# Densities of crystals that contain oxygen

For 10 crystals that contain oxygen the table gives densities. The numbers were calculated with PBE+D4, run in GPAW 26.7.0. The mean atomic mass is not a calculated result. It follows directly from the formula.

```
crystal,structure,density (g/cm³),mean atomic mass (u)
MgO,rock salt,3.5,20.2
HfO2,P4_2/nmc,10.4,70.2
SrO,rock salt,5.0,51.8
SnO2,rutile,6.8,50.2
CuO,WC type,6.9,39.8
SiO2,R32,2.0,20.0
CdO,rock salt,8.1,64.2
BaTiO3,P4mm,5.9,46.6
Al2O3,P-6m2,3.2,20.4
BPO4,I-4,2.8,17.6
```

Crystals with a higher density tend to have a higher mean atomic mass as well, though not in every case. CuO breaks this: its density is higher than that of SrO, 6.9 g/cm³ against 5.0 g/cm³, yet its mean atomic mass is lower, 39.8 u against 51.8 u.

Take the ratio that defines density, mean atomic mass over volume per atom. SrO has the heavier atoms, but its volume per atom is 17.3 Å³, against 9.5 Å³ for CuO. That is why SrO comes out as the less dense crystal. The highest density belongs to HfO2, at 10.4 g/cm³, and the lowest density to SiO2, at 2.0 g/cm³.